# Films that contain chlorine: surface energy and electron affinity

The following table gives the surface energy and electron affinity for 7 films that contain chlorine. Every entry is the result of a PBE calculation performed with Quantum ESPRESSO 7.5.

```
crystal,crystal structure,film,surface energy (J/m²),electron affinity (eV)
Cu3Ag2BrCl4(11-20),R3m,7.9 Å,0.0,4.158
CsClO4(001),F-43m,4.0 Å,0.1,1.516
K2HCl(11-20),R-3m,8.6 Å,0.2,1.059
NaCl(110),rock salt,4.0 Å,0.3,2.053
ScH2Cl(11-20),P6/mmm,3.6 Å,0.3,4.071
Sr2ClF3(11-20),R3m,6.3 Å,0.5,1.409
BaHfCCl(11-20),R3m,7.1 Å,0.6,1.866
```

The surface energy gives little indication of the electron affinity here. The two do not appear to be related in any clear way. No crystal in the table exceeds Cu3Ag2BrCl4(11-20) in electron affinity (4.158 eV), and none falls below K2HCl(11-20) (1.059 eV).